## Table of mean nearest-neighbour distance, Fermi velocity and density of states near the Fermi level for crystals of space group Cmcm

Each row gives the mean nearest-neighbour distance, Fermi velocity and density of states near the Fermi level of one of 6 crystals of space group Cmcm, as calculated with AM05 in VASP.

| crystal | mean nearest-neighbour distance (Å) | mean Fermi velocity (×10⁵ m/s) | DOS within 0.2 eV of the Fermi level (states/eV per atom) |
|---|---|---|---|
| ThPt | 2.9798 | 5.12 | 0.688 |
| ThAu | 2.9709 | 3.32 | 1.033 |
| ThRh | 2.8508 | 5.70 | 0.599 |
| Pd | 2.6366 | 3.18 | 1.643 |
| NiB | 1.9374 | 4.64 | 0.283 |
| ThAl | 2.8814 | 3.51 | 1.015 |

Of all entries, ThRh has the highest Fermi velocity, at 5.70 ×10⁵ m/s, and Pd the lowest, at 3.18 ×10⁵ m/s. Density of states near the Fermi level and Fermi velocity tend to move in opposite directions in this table. ThPt and NiB do not fit. The density of states near the Fermi level is higher for ThPt (0.688 states/eV per atom against 0.283 states/eV per atom), while the Fermi velocity of ThPt is higher (5.12 ×10⁵ m/s against 4.64 ×10⁵ m/s).